The band gap and surface energy of films that contain vanadium from calculation

We start with 6 films that contain vanadium. Their band gap and surface energy were calculated with r2SCAN+D3(BJ)-ATM in the unnamed plane-wave code, and the table shows the results.

```
crystal	crystal structure	film	band gap (eV)	surface energy (J/m²)
V5S4(101)	I4/m	11.8 Å	0.00	1.91
NbVO5(010)	Cm	7.4 Å	2.34	0.61
VO2(110)	P4_2/mnm	9.6 Å	0.00	0.74
Mg4VO5(001)	I4/m	4.2 Å	0.27	1.32
BiVO4(100)	I4_1/amd	11.0 Å	2.75	0.48
VB2(10-11)	P6/mmm	7.8 Å	0.00	2.49
```

The surface energy is highest for VB2(10-11) (2.49 J/m²) and lowest for BiVO4(100) (0.48 J/m²). Crystals with a higher surface energy tend to have a smaller band gap, although the trend is not strict. Mg4VO5(001) and VO2(110) are an example that does not fit. Although the surface energy of Mg4VO5(001) is higher (1.32 J/m², versus 0.74 J/m² for VO2(110)), its band gap is larger (0.27 eV, versus 0.00 eV).